Point defects in crystals that contain cadmium and their calculated maximum shift of a host atom and gap between filled and empty levels

VASP calculations at the r2SCAN level were carried out for 10 point defects in crystals that contain cadmium, and the resulting maximum shift of a host atom and gap between filled and empty levels are tabulated below.

| crystal | crystal structure | defect | max. shift of a host atom (Å) | gap between filled and empty levels (eV) |
|---|---|---|---|---|
| Na2SrCdSb2 | Pmc2_1 | Sb vacancy (next to 2 Cd, 6 Na and 1 Sr), cell of 23 atoms | 0.38 | 0.000 |
| Cd2SnO4 | Pbam | Cd interstitial, cell of 29 atoms | 0.34 | 0.000 |
| MgZnCd2S4 | P3m1 | Cd vacancy (site 1 of 2), cell of 31 atoms | 0.19 | 0.000 |
| Mg5ZnCdSe7 | Imm2 | Mg vacancy (site 3 of 5), cell of 27 atoms | 0.40 | 0.000 |
| Mg4ZnCdO6 | P2/m | Mg vacancy (site 2 of 2), cell of 23 atoms | 0.26 | 0.000 |
| Cd5Te4S | R3m | Te vacancy (site 4 of 4), cell of 29 atoms | 0.92 | 0.740 |
| Cd5HgS6 | P3m1 | Hg-on-Cd antisite (site 3 of 5), cell of 36 atoms | 0.03 | 0.959 |
| CdZnS2 | P3m1 | Zn interstitial, cell of 37 atoms | 0.13 | 0.971 |
| MgZnCd2O4 | Pm | Zn-on-Cd antisite (site 2 of 2), cell of 32 atoms | 0.23 | 1.043 |
| Ba2CdWO6 | Fm-3m | O vacancy, cell of 29 atoms | 0.74 | 1.327 |

For these crystals, the maximum shift of a host atom cannot be judged from the gap between filled and empty levels, as no clear trend is seen.